Here are 6 crystals of the CdI2 type that contain tellurium. Their lattice parameter c, density of states near the Fermi level and density were calculated with r2SCAN in the unnamed code.

```
crystal   c (Å)  DOS within 0.2 eV of the Fermi level (states/eV per atom)  density (g/cm³)
CoTe2    5.6601                                                       0.46             7.51
RhTe2    5.5361                                                       0.52             8.01
PtTe2    5.5175                                                       0.36             9.56
AsTe2    5.4855                                                       0.62             6.53
NiTe2    5.4107                                                       0.52             7.46
PdTe2    5.2646                                                       0.46             7.97
```

The highest density of states near the Fermi level belongs to AsTe2 (0.62 states/eV per atom) and the lowest to PtTe2 (0.36 states/eV per atom). A higher density usually goes with a lower density of states near the Fermi level.

RhTe2 and CoTe2 go against this: RhTe2 has the higher density (8.01 g/cm³ vs 7.51 g/cm³), yet its density of states near the Fermi level is higher (0.52 states/eV per atom vs 0.46 states/eV per atom). In the series NiTe2 0.52 states/eV per atom, PdTe2 0.46 states/eV per atom, PtTe2 0.36 states/eV per atom, the density of states near the Fermi level decreases with every step down the group.